Degree of spin polarisation near the Fermi level and maximum atomic spin moment for a set of crystals of space group Cmcm

This table records the degree of spin polarisation near the Fermi level and maximum atomic spin moment calculated for 10 crystals of space group Cmcm. CP2K 2026.2 was used with PBE throughout. All crystals were taken in structures that had already been relaxed with PBEsol.

```
crystal	degree of spin polarisation (%)	max. spin moment of an atom (μB)
FeB	42.6	1.65
AlCoRu	16.6	1.68
ZrCoH3	4.7	0.64
SrMnTeO	14.3	3.84
ScCrGe2	0.9	2.15
Fe3B	22.2	2.35
LaCrGe2	12.0	3.53
YCrGe2	5.6	3.01
SrFeTeO	42.3	2.97
LaMnSi2	19.2	2.14
```

Sorting the crystals by degree of spin polarisation near the Fermi level did not bring the maximum atomic spin moments into any clear order. For FeB the degree of spin polarisation near the Fermi level was 42.6 % and the maximum atomic spin moment 1.65 μB. For SrFeTeO the degree of spin polarisation near the Fermi level was almost the same, 42.3 %, while the maximum atomic spin moment was clearly different, 2.97 μB.